We report the effective electron mass, band gap and formation energy of 6 crystals of space group Cm. The values were obtained from r2SCAN calculations in GPAW. The mean atomic mass in the table is not a result of the calculations. It follows directly from the chemical formula.

```
crystal        electron mass (mₑ)  band gap (eV)  formation energy (eV/atom)  mean atomic mass (u)
Al3GaIn2SbAs5                0.08            1.0                     -0.4531                    73
CaMg2CdSe4                   0.22            2.5                     -1.3997                    65
Ge8Te5Se3                    0.30            0.4                     -0.0819                    91
In4BP5                       0.32            0.5                     -0.2237                    62
Al6Sb3AsP2                   0.34            0.9                     -0.4466                    55
Ca4I5Br3                     0.67            4.0                     -2.1518                    86
```

The band gap and the formation energy put the crystals in exactly opposite orders.

The calculations say nothing about whether each of these crystals can be made. Several exist only on paper.